**Table of mean nearest-neighbour distance, density of states near the Fermi level and density for crystals of space group P3m1**

The table below lists the mean nearest-neighbour distance, density of states near the Fermi level and density of 14 crystals of space group P3m1, all calculated with PBEsol in Quantum ESPRESSO.

| crystal | mean nearest-neighbour distance (Å) | DOS within 0.2 eV of the Fermi level (states/eV per atom) | density (g/cm³) |
|---|---|---|---|
| GaGePbH | 2.11 | 0.15 | 7.929 |
| InB2As2P | 2.10 | 0.13 | 5.153 |
| Si2Sn5C | 2.48 | 0.31 | 5.290 |
| SrAl2InSb | 2.83 | 0.32 | 4.562 |
| CoNiSbAs | 2.43 | 0.62 | 8.638 |
| Al2CuPt2 | 2.48 | 0.46 | 10.906 |
| SrHg2CO | 2.32 | 0.24 | 9.276 |
| Rh3Ru7 | 2.62 | 0.95 | 12.609 |
| AlGa3P2N2 | 2.05 | 0.09 | 4.379 |
| B2AsN | 1.72 | 0.05 | 4.736 |
| AlCuPt | 2.54 | 0.45 | 11.488 |
| In4PN3 | 2.20 | 0.10 | 6.303 |
| Ti2Cu3Ag | 2.63 | 0.82 | 7.840 |
| Hf2VCN2 | 2.17 | 0.39 | 11.629 |

As a rule, though not without exceptions, the crystals whose density of states near the Fermi level is higher are also those whose mean nearest-neighbour distance is larger. Not every pair follows this rule. With 0.62 states/eV per atom against 0.32 states/eV per atom, CoNiSbAs has a higher density of states near the Fermi level than SrAl2InSb, but its mean nearest-neighbour distance is smaller: 2.43 Å compared with 2.83 Å. Another case that runs against the tendency involves GaGePbH and In4PN3. The density of states near the Fermi level is higher for GaGePbH, at 0.15 states/eV per atom, than for In4PN3, at 0.10 states/eV per atom, whereas the mean nearest-neighbour distance is smaller for GaGePbH (2.11 Å) than for In4PN3 (2.20 Å). In this set, SrAl2InSb stands at the top in mean nearest-neighbour distance, with 2.83 Å, and B2AsN at the bottom, with 1.72 Å.